### Calculation of effective electron mass and minimum direct gap for crystals that contain scandium

Calculated values of the effective electron mass and minimum direct gap are reported here for 7 crystals that contain scandium. All calculations were carried out in the unnamed code at the r2SCAN level. Relaxation of the crystal structures was carried out earlier with PBE.

| crystal | structure | electron mass (mₑ) | minimum direct gap (eV) |
|---|---|---|---|
| YScAl2O6 | P4/mmm | 0.77 | 2.89 |
| Sc2SiGeO7 | Cm | 2.30 | 5.07 |
| SrSc4PbO8 | Amm2 | 0.90 | 3.25 |
| ScGa5N6 | P3m1 | 0.20 | 2.27 |
| Sc7InN8 | C2/m | 0.35 | 1.48 |
| La2ScAlO6 | P4/mmm | 0.64 | 3.42 |
| Sc3AlGa2N6 | Cm | 0.33 | 2.86 |

Where the effective electron mass is larger, the minimum direct gap is mostly larger too. An exception is found in YScAl2O6 and La2ScAlO6: the effective electron mass of YScAl2O6 is larger (0.77 mₑ against 0.64 mₑ), yet its minimum direct gap is smaller (2.89 eV against 3.42 eV). The smallest effective electron mass was calculated for ScGa5N6 and the largest for Sc2SiGeO7, with values of 0.20 mₑ and 2.30 mₑ respectively. A mean effective electron mass of 1.15 mₑ is found for the 4 crystals that contain oxygen, compared with 0.29 mₑ for the rest.